This entry collects the density of states near the Fermi level and outward shift of the neighbours of 16 point defects in crystals that contain molybdenum. All values come from PBEsol calculations run in the unnamed code.

| crystal | crystal structure | defect | DOS within 0.4 eV of the Fermi level (states/eV per atom) | mean outward shift of neighbours (Å) |
|---|---|---|---|---|
| AlMoB | Cmcm | Al vacancy, cell of 29 atoms | 0.249 | −0.07 |
| Al10WMo | P312 | Al vacancy (site 4 of 5), cell of 35 atoms | 0.288 | −0.04 |
| HfMoCN | P3m1 | Hf vacancy, cell of 35 atoms | 0.327 | 0.08 |
| Al8NiCuMo2 | P4/mmm | Ni-on-Mo antisite (next to 8 Al and 2 Cu), cell of 24 atoms | 0.353 | −0.03 |
| TiMoN2 | C2/m | N vacancy (next to 2 Mo and 4 Ti), cell of 31 atoms | 0.410 | 0.05 |
| TiAl6Mo | C2/m | Al vacancy (next to 8 Al, 3 Mo and 1 Ti), cell of 23 atoms | 0.418 | −0.06 |
| MoSiC2 | P3m1 | Si vacancy (site 1 of 2), cell of 31 atoms | 0.419 | 0.18 |
| Ta2WMoC4 | Amm2 | C vacancy (next to 1 Mo, 3 Ta and 2 W), cell of 23 atoms | 0.478 | 0.03 |
| W6Mo | C2/m | W vacancy (next to 2 Mo and 6 W), cell of 27 atoms | 0.501 | −0.02 |
| W2Mo | CdI2 type | W-on-Mo antisite, cell of 27 atoms | 0.516 | 0.00 |
| WMo | C2/m | W-on-Mo antisite (next to 4 Mo and 4 W), cell of 24 atoms | 0.557 | 0.00 |
| Fe2MoB4 | Immm | B vacancy (9-fold site), cell of 34 atoms | 0.564 | −0.08 |
| TiMo8 | I4/mmm | Mo vacancy (next to 6 Mo and 2 Ti), cell of 26 atoms | 0.722 | −0.03 |
| TaMo | Cmmm | Mo vacancy, cell of 31 atoms | 0.786 | −0.04 |
| TaCo3Ni3Mo | Amm2 | Ta-on-Co antisite (site 1 of 2), cell of 32 atoms | 0.818 | 0.07 |
| TaCo6Mo | P-6m2 | Co vacancy (site 2 of 2), cell of 23 atoms | 1.001 | −0.02 |

- The outward shift of the neighbours ranges from −0.08 Å for the B vacancy in Fe2MoB4 to 0.18 Å for the Si vacancy in MoSiC2.
- The outward shift of the neighbours and the density of states near the Fermi level show no clear relation in this table.
- A mean outward shift of the neighbours of 0.10 Å is found for the 3 crystals that contain carbon, compared with −0.02 Å for all other entries.